For 14 yttrium-doped crystals, maximum gap near the Fermi level, change in volume per atom and distance to the site's neighbours were calculated with PBEsol using Quantum ESPRESSO. The results are listed below.

| crystal | crystal structure | defect | max. gap near the Fermi level (eV) | change in volume (%) | mean distance to neighbours (Å) |
|---|---|---|---|---|---|
| ZrHf3O8 | Pmm2 | Y-doped, cell of 24 atoms | 4.49 | 2.4 | 2.2427 |
| ZrHfO4 | P-4m2 | Y-doped, cell of 24 atoms | 4.39 | 1.9 | 2.2653 |
| Zr3HfO8 | I-42m | Y-doped, cell of 24 atoms | 4.12 | 2.2 | 2.2429 |
| Sr2ZrHfO6 | I4/m | Y-doped, cell of 30 atoms | 4.10 | -1.0 | 2.5996 |
| CaHF | half-Heusler | Y-doped, cell of 24 atoms | 3.93 | 0.0 | 2.3021 |
| KLaO2 | R-3m | Y-doped, cell of 28 atoms | 3.75 | -2.0 | 2.3192 |
| HfSnO4 | Cmmm | Y-doped, −0.8% biaxial strain in the (010) plane, cell of 24 atoms | 2.69 | 1.5 | 2.1871 |
| SrTiO3 | cubic perovskite | Y-doped, cell of 40 atoms | 2.05 | -0.6 | 2.6696 |
| CaLa2S4 | I-42d | Y-doped, cell of 28 atoms | 1.85 | -0.9 | 2.8950 |
| ScGaN2 | R-3m | Y-doped, cell of 28 atoms | 1.41 | 2.3 | 2.2896 |
| SnO2 | P4_2/mnm | Y-doped, cell of 24 atoms | 1.31 | 3.4 | 2.2046 |
| Ca4Te3Se | Pm-3m | Y-doped, cell of 32 atoms | 1.26 | -1.0 | 3.0230 |
| ZnO | zinc blende | Y-doped, cell of 32 atoms | 0.75 | 3.4 | 2.1310 |
| Sr6GaN5 | P6_3/mcm | Y-doped, cell of 24 atoms | 0.35 | -1.9 | 2.2953 |

With almost equal distance to the site's neighbours (2.3192 Å, 2.2896 Å), Y-doped KLaO2 and Y-doped ScGaN2 still differ in change in volume per atom, at -2.0 % and 2.3 %. The table shows a tendency for change in volume per atom to be smaller where distance to the site's neighbours is larger. The tendency does not hold for Y-doped SrTiO3 and Y-doped Sr6GaN5. With distance to the site's neighbours values of 2.6696 Å and 2.2953 Å, the change in volume per atom of Y-doped SrTiO3 is larger: -0.6 % against -1.9 %. The same deviation appears for Y-doped CaLa2S4 and Y-doped KLaO2. With 2.8950 Å against 2.3192 Å, the distance to the site's neighbours of Y-doped CaLa2S4 is larger. Its change in volume per atom, -0.9 %, is nevertheless larger than that of Y-doped KLaO2, -2.0 %. The 3 entries that contain strontium have an average change in volume per atom of -1.2 %, compared with 1.2 % for all other entries.